## Computed shear modulus, longitudinal speed of sound, Debye temperature and minimum optical phonon frequency of selected crystals of space group Imm2

Table contents: shear modulus, longitudinal speed of sound, Debye temperature and minimum optical phonon frequency of 18 crystals of space group Imm2, from PET-OMat-S calculations performed with UPET.

```
crystal     shear modulus (GPa)  longitudinal speed of sound (km/s)  elastic Debye temperature (K)  min. optical phonon at Γ (cm⁻¹)
Ge2Pb5C3                   25.7                               3.242                         201.44                               23
CuAuSn2                    27.4                               3.437                         204.50                               40
GePb5C4                    41.5                               3.707                         256.10                               43
CuGe2Te2Se                 15.6                               2.958                         183.57                               43
Zn3Te2Se                   22.2                               3.777                         224.49                               50
AlGa2In2P5                 39.3                               5.538                         365.98                               57
Ga2InSbN2                  38.3                               4.509                         313.71                               60
Hf2SiSnO8                  97.6                               6.608                         527.17                               69
GeSn3C2                    46.8                               4.808                         333.41                               71
Ta5CrC3N3                 153.1                               6.292                         514.98                               89
Zr2Ti2VN5                 113.5                               7.919                         644.58                               98
CoIrRuSi6                  60.8                               6.084                         414.06                               98
ZrHfNbN3                  120.5                               6.586                         518.99                              103
NbWMo2                     98.5                               5.627                         378.31                              149
TaNbMo2                    71.5                               5.235                         326.23                              156
VNiCu                      75.7                               5.871                         446.81                              162
Si2Ge3SnN8                159.6                               8.581                         790.48                              174
Al3PN2                     82.7                               9.226                         743.48                              190
```

A higher minimum optical phonon frequency is mostly accompanied by a higher longitudinal speed of sound. TaNbMo2 deviates from this trend: its minimum optical phonon frequency (156 cm⁻¹) exceeds that of Hf2SiSnO8 (69 cm⁻¹), yet its longitudinal speed of sound (5.235 km/s) is lower than that of Hf2SiSnO8 (6.608 km/s). VNiCu and Zr2Ti2VN5 also depart from the trend. VNiCu has the higher minimum optical phonon frequency (162 cm⁻¹ against 98 cm⁻¹), but its longitudinal speed of sound is lower than that of Zr2Ti2VN5 (5.871 km/s against 7.919 km/s). The minimum optical phonon frequency ranges from 23 cm⁻¹ for Ge2Pb5C3 to 190 cm⁻¹ for Al3PN2.